Crystals of space group R3m: mean nearest-neighbour distance and density of states near the Fermi level

This file holds mean nearest-neighbour distance and density of states near the Fermi level for 10 crystals of space group R3m. The values come from vdW-DF-cx calculations run in SIESTA.

```json
[
  {"crystal": "AlCuNCl", "mean nearest-neighbour distance (Å)": 2.03, "DOS within 0.2 eV of the Fermi level (states/eV per atom)": 0.47},
  {"crystal": "Al4SiPb", "mean nearest-neighbour distance (Å)": 2.69, "DOS within 0.2 eV of the Fermi level (states/eV per atom)": 0.44},
  {"crystal": "SnB4C2", "mean nearest-neighbour distance (Å)": 1.78, "DOS within 0.2 eV of the Fermi level (states/eV per atom)": 0.17},
  {"crystal": "Si3SnPbC3", "mean nearest-neighbour distance (Å)": 2.07, "DOS within 0.2 eV of the Fermi level (states/eV per atom)": 0.23},
  {"crystal": "GaIn4Sb4As", "mean nearest-neighbour distance (Å)": 2.74, "DOS within 0.2 eV of the Fermi level (states/eV per atom)": 0.03},
  {"crystal": "In4SiPb", "mean nearest-neighbour distance (Å)": 2.95, "DOS within 0.2 eV of the Fermi level (states/eV per atom)": 0.41},
  {"crystal": "Ga3SbTe6", "mean nearest-neighbour distance (Å)": 2.88, "DOS within 0.2 eV of the Fermi level (states/eV per atom)": 0.40},
  {"crystal": "In2SbN", "mean nearest-neighbour distance (Å)": 2.37, "DOS within 0.2 eV of the Fermi level (states/eV per atom)": 0.36},
  {"crystal": "In2PN", "mean nearest-neighbour distance (Å)": 2.29, "DOS within 0.2 eV of the Fermi level (states/eV per atom)": 0.13},
  {"crystal": "In2AsN", "mean nearest-neighbour distance (Å)": 2.31, "DOS within 0.2 eV of the Fermi level (states/eV per atom)": 0.20}
]
```

AlCuNCl has the highest density of states near the Fermi level in the table, 0.47 states/eV per atom. GaIn4Sb4As has the lowest density of states near the Fermi level, 0.03 states/eV per atom. Knowing the density of states near the Fermi level of a crystal here does not help predict its mean nearest-neighbour distance.